# Crystals that contain indium: density and volume per atom

Calculated density and volume per atom of 7 crystals that contain indium are given below. Method: PBEsol+D3(BJ)+ATM. Program: GPAW. Mean atomic mass is fixed by the formula and is not a calculated quantity.

<table>
<tr><th>crystal</th><th>structure</th><th>mean atomic mass (u)</th><th>density (g/cm³)</th><th>volume per atom (Å³)</th></tr>
<tr><td>InRh</td><td>CsCl type</td><td>108.9</td><td>11.4</td><td>15.87</td></tr>
<tr><td>InPd</td><td>CsCl type</td><td>110.6</td><td>11.1</td><td>16.61</td></tr>
<tr><td>InAg3</td><td>Cu3Au type</td><td>109.6</td><td>10.7</td><td>17.08</td></tr>
<tr><td>Nb3In</td><td>Pm-3n</td><td>98.4</td><td>9.3</td><td>17.56</td></tr>
<tr><td>In2Au</td><td>antifluorite</td><td>142.2</td><td>10.5</td><td>22.41</td></tr>
<tr><td>GaInAs2</td><td>P-4m2</td><td>83.6</td><td>5.6</td><td>24.81</td></tr>
<tr><td>In3Sb</td><td>Cu3Au type</td><td>116.6</td><td>7.7</td><td>25.05</td></tr>
</table>

Crystals with a higher density mostly have a smaller volume per atom. The tendency does not hold for In2Au and Nb3In. Although the density of In2Au (10.5 g/cm³) is higher than that of Nb3In (9.3 g/cm³), its volume per atom (22.41 Å³) is larger than that of Nb3In (17.56 Å³). Although In2Au has the larger volume per atom, it is the denser of the two. The reason is its mean atomic mass of 142.2 u, compared with 98.4 u for Nb3In. Density is mean atomic mass over volume per atom.